## Maximum zone-centre phonon frequency without LO shift, effective electron mass, Poisson's ratio and formation energy of crystals with the zinc-blende structure

The table below lists the maximum zone-centre phonon frequency without LO shift, effective electron mass, Poisson's ratio and formation energy of 16 crystals with the zinc-blende structure, all calculated with PBEsol in Quantum ESPRESSO 7.5.

```
crystal  max. phonon at Γ, no LO shift (cm⁻¹)  electron mass (mₑ)  Poisson's ratio  formation energy (eV/atom)
CuBr                                    147.5                0.11           0.3985                     −0.3216
CdSe                                    166.8                0.05           0.3656                     −0.5567
CuCl                                    168.9                0.20           0.4249                     −0.4113
ZnTe                                    186.0                0.08           0.2989                     −0.3901
ZnSe                                    210.2                0.09           0.3116                     −0.6647
MgTe                                    239.7                0.16           0.3554                     −0.8211
GaAs                                    263.5                0.02           0.2453                     −0.3116
SiSn                                    343.5                0.13           0.2416                      0.1433
GaP                                     356.9                0.31           0.2473                     −0.4078
ZnO                                     386.2                0.12           0.3805                     −1.4649
AlP                                     435.0                0.32           0.2751                     −0.5796
BeTe                                    477.0                0.33           0.2240                     −0.3519
BeSe                                    510.9                0.34           0.2255                     −0.8103
SnC                                     556.5                0.08           0.2317                      0.7550
AlN                                     656.8                0.37           0.2506                     −1.4773
SiC                                     789.0                0.29           0.1709                     −0.2729
```

The Poisson's ratio is highest for CuCl, at 0.4249, and lowest for SiC, at 0.1709. Broadly speaking, the crystals with a higher Poisson's ratio are those with a lower maximum zone-centre phonon frequency without LO shift, though the link is a tendency rather than a rule. ZnO and ZnTe go against this tendency. ZnO has the higher Poisson's ratio (0.3805 against 0.2989), yet its maximum zone-centre phonon frequency without LO shift is higher: 386.2 cm⁻¹ against 186.0 cm⁻¹. The crystals GaP and AlN have nearly the same Poisson's ratio, 0.2473 and 0.2506, yet their maximum zone-centre phonon frequency without LO shift differs clearly: 356.9 cm⁻¹ against 656.8 cm⁻¹.